Crystals of two elements compared by elastic constant C44 and mean nearest-neighbour distance

This table holds elastic constant C44 and mean nearest-neighbour distance for 9 crystals of two elements. The values come from MACE-MPA-0 calculations run in MACE.

```
crystal,C44 (GPa),mean nearest-neighbour distance (Å)
PrP (rock salt),44.3,2.974
ZrPt8 (I4/mmm),95.6,2.817
ScPt5 (P6/mmm),45.6,2.720
Ir2P (antifluorite),81.2,2.403
Rh2P (antifluorite),68.4,2.391
Al2S3 (R-3c),42.2,2.391
Co3Se4 (Fd-3m),35.7,2.321
ZnCl2 (I-42d),6.6,2.306
TiO2 (P3_221),15.7,1.828
```

Crystals with a higher elastic constant C44 mostly have a larger mean nearest-neighbour distance as well. Ir2P and PrP go against this. The elastic constant C44 is 81.2 GPa for Ir2P and 44.3 GPa for PrP, while the mean nearest-neighbour distance is 2.403 Å for Ir2P and 2.974 Å for PrP, so Ir2P has the smaller mean nearest-neighbour distance despite its higher elastic constant C44. The elastic constant C44 ranges from 6.6 GPa for ZnCl2 up to 95.6 GPa for ZrPt8.